**Calculated formation energy, density and mean nearest-neighbour distance of crystals that contain zinc**

This section collects formation energy, density and mean nearest-neighbour distance for 16 crystals that contain zinc. All values are my own PET-OMat-S results from UPET 0.3.1.

| crystal | formation energy (eV/atom) | density (g/cm³) | mean nearest-neighbour distance (Å) |
|---|---|---|---|
| ZnCd2Te2Se (P3m1) | -0.51 | 5.418 | 2.69 |
| Zn2Cd2Te3Se (P3m1) | -0.47 | 5.407 | 2.68 |
| Zn2Ru4GeSn (P4/mmm) | -0.01 | 10.322 | 2.65 |
| Zn3Pt3As2 (Pmm2) | -0.17 | 12.034 | 2.64 |
| ZnBe2CdTe4 (Cm) | -0.39 | 5.356 | 2.53 |
| Zn4CBr4 (I4/mmm) | -0.02 | 5.796 | 2.51 |
| Mg2ZnAs2 (I4/mmm) | -0.29 | 3.707 | 2.49 |
| Mg3ZnSe3S (R3m) | -1.14 | 3.363 | 2.47 |
| Zn4TeSe2S (Aem2) | -0.65 | 4.984 | 2.46 |
| ZnCuP (half-Heusler) | -0.08 | 5.815 | 2.46 |
| Mg2Zn2SeS3 (P1) | -1.07 | 3.270 | 2.41 |
| MgZn2CdS4 (Amm2) | -0.91 | 3.678 | 2.41 |
| ZnGa2S4 (I-4) | -0.74 | 3.651 | 2.32 |
| Ca2ZnN2 (I4/mmm) | -0.76 | 3.523 | 2.07 |
| Li2MgZnH6 (Fm-3m) | -0.06 | 1.834 | 1.96 |
| ZnAl2SiN4 (Pm) | -1.08 | 3.968 | 1.82 |

I see a general tendency for density and mean nearest-neighbour distance to increase together. The tendency does not hold for ZnAl2SiN4 and Mg3ZnSe3S. Although ZnAl2SiN4 has the higher density, 3.968 g/cm³ compared with 3.363 g/cm³, its mean nearest-neighbour distance of 1.82 Å is smaller than the 2.47 Å of Mg3ZnSe3S.